Elastic constant C44, transverse speed of sound and elastic constant C12 of crystals of space group R3

Below are 18 crystals of space group R3. For each, elastic constant C44, transverse speed of sound and elastic constant C12 were computed with PET-OMAD-S in UPET 0.3.1.

| crystal | C44 (GPa) | transverse speed of sound (km/s) | C12 (GPa) |
|---|---|---|---|
| Co3PtSi4 | 78 | 3.07 | 167 |
| Ru4Si3C | 75 | 3.27 | 161 |
| ZrSi5C6 | 122 | 5.62 | 151 |
| Co3PdSi4 | 85 | 3.52 | 150 |
| Co3NiSi4 | 102 | 4.02 | 146 |
| Si3Ge3N8 | 102 | 4.96 | 143 |
| Al3Ga3WO12 | 125 | 4.02 | 135 |
| TiAg2WO6 | 22 | 1.99 | 127 |
| CuAuSn2 | 31 | 1.59 | 76 |
| Li2TiWO6 | 58 | 3.47 | 57 |
| Si13Ge | 45 | 4.40 | 54 |
| Li7TaO6 | 78 | 3.87 | 53 |
| Li2TiMoO6 | 41 | 3.61 | 53 |
| Li2ZrMoO6 | 66 | 3.74 | 46 |
| Cd6TeSe5 | 12 | 1.56 | 41 |
| Li7BiO6 | 61 | 3.65 | 38 |
| Ga7Sb3As4 | 30 | 2.50 | 33 |
| SrHfC3N6 | 24 | 2.29 | 29 |

No crystal in the table exceeds Co3PtSi4 in elastic constant C12, at 167 GPa. None falls below SrHfC3N6, at 29 GPa. Crystals with a higher elastic constant C44 tend to have a higher elastic constant C12. Li7BiO6 breaks the tendency. With 61 GPa, its elastic constant C44 is higher than the 22 GPa of TiAg2WO6. Its elastic constant C12 of 38 GPa is lower than the 127 GPa of TiAg2WO6. Replacing one element by the next in its group gives Co3NiSi4 146 GPa, Co3PdSi4 150 GPa, Co3PtSi4 167 GPa. The elastic constant C12 increases each time. Averaged over the 7 crystals that contain silicon, the elastic constant C12 is 139 GPa. Over all other crystals it is 63 GPa.